The following table contains calculated values of the distance to the site's neighbours and change in volume per atom for 13 point defects in crystals that contain titanium. The calculations were performed in MACE with MACE-MPA-0.

| crystal | crystal structure | defect | mean distance to neighbours (Å) | change in volume (%) |
|---|---|---|---|---|
| MgTiO3 | R-3 | 12.5% Nb | 2.03 | 0.844 |
| TiTaSi2C4 | P3m1 | V-doped, cell of 32 atoms | 1.93 | −1.044 |
| TiO2 | Fd-3m | 12.5% Yb | 2.13 | 7.652 |
| TiAu | P4/nmm | 25% Ag | 3.00 | 0.324 |
| TiPtSi2 | Pmn2_1 | 25% Ge | 2.65 | 2.147 |
| HfTiCN | P4mm | P-doped, cell of 32 atoms | 2.35 | 2.773 |
| ZrTiSi4 | Amm2 | Sb-doped, cell of 30 atoms | 2.85 | 2.070 |
| TiSiC2 | P3m1 | As-doped, cell of 48 atoms | 2.30 | 2.042 |
| Ti4C3 | R-3m | N-doped, cell of 28 atoms | 2.19 | 0.099 |
| Ti2Al3Ru | I-4m2 | 16.7% Ge | 2.87 | −0.201 |
| Ti2WMoSi4 | Pmm2 | 25% Ge, +1.5% biaxial strain in the (001) plane | 2.82 | 3.662 |
| BaSrTi2O6 | Cm | Fe-doped, cell of 30 atoms | 2.04 | −0.270 |
| TiSiO4 | C2 | N-doped, cell of 36 atoms | 1.66 | 2.386 |

Of the crystals in the table, TiO2 with 12.5% Yb has the largest change in volume per atom, at 7.652 %, and V-doped TiTaSi2C4 has the smallest, at −1.044 %. The change in volume per atom and the distance to the site's neighbours of these crystals do not appear to be related in any clear way.